## Mean nearest-neighbour distance, surface energy and ionisation energy for a set of films with (010) faces

Below are the mean nearest-neighbour distance, surface energy and ionisation energy of 9 films with (010) faces, all calculated in GPAW at the PBEsol level.

```
crystal,crystal structure,film,mean nearest-neighbour distance (Å),surface energy (J/m²),ionisation energy (eV)
ZnGeN2(010),P2_1/c,6.4 Å,1.8516,1.4,5.832
YTaO4(010),P2/c,5.4 Å,1.9414,0.7,7.695
Al2B3P5(010),Cm,5.1 Å,2.0122,1.2,5.088
RuP2(010),Pnnm,11.7 Å,2.2401,1.9,5.449
Al3GaS6(010),Cm,7.2 Å,2.2406,0.6,5.907
GaAgAsBr(010),Cc,12.5 Å,2.4730,0.2,4.854
Cs2HfS3(010),P2_1/m,7.7 Å,2.6918,0.2,4.366
Bi4Te3S3(010),Cm,8.4 Å,2.7023,0.4,4.903
Rb2CaHfSe4(010),C2/m,10.1 Å,2.8012,0.4,3.994
```

Mean surface energy: 0.4 J/m² for the 3 crystals that contain sulfur, 1.0 J/m² for the rest. Crystals with a higher surface energy mostly have a smaller mean nearest-neighbour distance. RuP2(010) goes against this: its surface energy is higher than that of YTaO4(010) (1.9 J/m² against 0.7 J/m²), yet its mean nearest-neighbour distance is larger (2.2401 Å against 1.9414 Å).